Listed are 15 crystals of space group Pm with their mean nearest-neighbour distance, formation energy and density, as calculated with r2SCAN in VASP 6.6.1.

```
crystal	mean nearest-neighbour distance (Å)	formation energy (eV/atom)	density (g/cm³)
Bi4Se4I3Br	2.875	-0.589	6.508
Ge4Bi3SbTe10	2.844	-0.098	6.421
V2W2Si5Ge3	2.563	-0.200	8.384
ZrTi3Si3Ge	2.522	-0.774	5.136
Zr2NiPtSi4	2.496	-0.489	7.173
Al8Sb3As2P3	2.441	-0.472	3.529
Ga2SbP	2.436	-0.316	5.012
Pt7IrSi8	2.414	-0.717	12.373
Si5Ge11	2.403	0.020	4.463
Al2Ga2SbP3	2.401	-0.498	3.799
Si5Ge3	2.369	0.018	3.530
SiSnPbC	2.369	0.849	6.697
Ni8Si7Ge	2.273	-0.446	6.353
B5Sb3As8	2.105	0.210	5.032
ScAl3Ga4N8	1.921	-1.167	4.702
```

- SiSnPbC has the highest formation energy in the table, 0.849 eV/atom. The lowest formation energy, -1.167 eV/atom, belongs to ScAl3Ga4N8.
- The formation energy and the mean nearest-neighbour distance show no clear relation in this table.
- The mean formation energy is -0.712 eV/atom for the 3 crystals that contain aluminium and -0.211 eV/atom for the remainder.